# Table of maximum atomic spin moment and volume per atom: crystals of four elements

Below are the maximum atomic spin moment and volume per atom of 11 crystals of four elements, all calculated in VASP at the PBE+U level.

```
crystal              max. spin moment of an atom (μB)  volume per atom (Å³)
La2CoIrO6 (P2_1/c)                                2.7                  12.8
LiHfVO4 (Imma)                                    1.9                  11.9
MnCdCoO4 (Pmmn)                                   3.2                  12.0
K2Ni3Se4O12 (C2/m)                                1.8                  15.6
Ti3MnTl2O9 (C2/m)                                 3.1                  14.3
Cs2Ti2CoO6 (C222_1)                               2.7                  19.5
La5NiSb3O16 (P-1)                                 1.8                  13.9
Gd3Si2BrO8 (Ima2)                                 6.8                  14.6
Zn2CoW2O8 (C2/c)                                  2.7                  11.8
Ca2NiWO6 (P2_1/c)                                 1.8                  11.9
CsCrCoO4 (Pmmn)                                   2.1                  14.6
```

The maximum atomic spin moment does not follow the volume per atom in any clear way here. Cs2Ti2CoO6 has the largest volume per atom in the table, 19.5 Å³, and Zn2CoW2O8 the smallest, 11.8 Å³.

Calculations of this kind leave open whether all these crystals can be made. Some are known only on paper.